# Computed distance to the site's neighbours, density of states near the Fermi level and change in volume per atom for a set of point defects in crystals that contain platinum

With the unnamed code, the distance to the site's neighbours, density of states near the Fermi level and change in volume per atom were computed at the PBEsol level for 14 point defects in crystals that contain platinum, which are collected in the following table.

| crystal | crystal structure | defect | mean distance to neighbours (Å) | DOS within 0.4 eV of the Fermi level (states/eV per atom) | change in volume (%) |
|---|---|---|---|---|---|
| Pt4Si3Ge | Pm | Sb-doped, cell of 32 atoms | 2.8029 | 0.270 | 2.38 |
| AgPt3 | Cu3Au type | Sn-doped, cell of 32 atoms | 2.7961 | 0.845 | 0.62 |
| AuPt7 | Fm-3m | Ag-doped, cell of 32 atoms | 2.7953 | 1.221 | 0.27 |
| TiPt3 | P6_3/mmc | Hf-doped, cell of 32 atoms | 2.7881 | 0.501 | 0.89 |
| ZnAgPt2 | P4/mmm | Cd-doped, cell of 32 atoms | 2.7848 | 0.419 | 0.32 |
| VPt3 | I4/mmm | 6.67% Au | 2.7672 | 0.899 | 0.75 |
| MnPt7 | Fm-3m | Fe-doped, cell of 32 atoms | 2.7444 | 1.109 | -0.19 |
| AlCuPt2 | P4/mmm | Ni-doped, cell of 32 atoms | 2.6717 | 0.313 | -0.21 |
| MnPtSn | half-Heusler | 12.5% Ir | 2.6225 | 0.620 | -0.26 |
| Cu3Pt | Cu3Au type | Ag-doped, cell of 32 atoms | 2.6108 | 0.416 | 0.37 |
| Co3PtSi4 | R3 | 6.25% Ni | 2.5997 | 0.375 | -0.10 |
| MnFe2Ni6Pt3 | Pmm2 | 8.33% Li | 2.5947 | 0.832 | 0.19 |
| NiPt3Si4 | P2_1/m | 6.25% Cu | 2.5728 | 0.242 | -0.61 |
| SrGa2NiPt | P4/nmm | Au-doped, cell of 30 atoms | 2.5622 | 0.525 | 1.65 |

Of all entries, Ag-doped AuPt7 has the highest density of states near the Fermi level, at 1.221 states/eV per atom, and NiPt3Si4 with 6.25% Cu the lowest, at 0.242 states/eV per atom. From these values, no systematic dependence of the distance to the site's neighbours on the density of states near the Fermi level can be identified. When the table is divided into the 3 crystals that contain silicon and the rest, mean values of the density of states near the Fermi level of 0.296 states/eV per atom and 0.700 states/eV per atom are found.